The data set contains 8 crystals of space group R3. For each, the elastic constant C12, elastic constant C11, mean nearest-neighbour distance and Young's modulus were calculated with PET-OMat-S, using UPET.

```
crystal,C12 (GPa),C11 (GPa),mean nearest-neighbour distance (Å),Young's modulus (GPa)
Ni3RuSn4,97.3,155.0,2.66,88.7
Sc2AlFeO6,155.2,325.9,1.97,224.4
TiNiBi2Te6,41.2,66.8,2.79,33.4
Fe3Co3Pd,118.7,248.4,2.48,124.6
BaHfMn2O6,89.9,237.2,2.09,139.1
SiGe,43.6,146.2,2.41,125.3
AlGa2As3,41.0,117.8,2.48,96.2
Co3Ni3Pd,120.4,314.5,2.47,214.3
```

Of the crystals listed, Sc2AlFeO6 has the highest elastic constant C11 (325.9 GPa) and TiNiBi2Te6 the lowest (66.8 GPa). Crystals with a higher elastic constant C12 tend to have a higher elastic constant C11 as well, although the relation is not strict. One case that departs from this is Ni3RuSn4, whose elastic constant C12 of 97.3 GPa exceeds the 89.9 GPa of BaHfMn2O6, while its elastic constant C11 of 155.0 GPa is lower than the 237.2 GPa of BaHfMn2O6.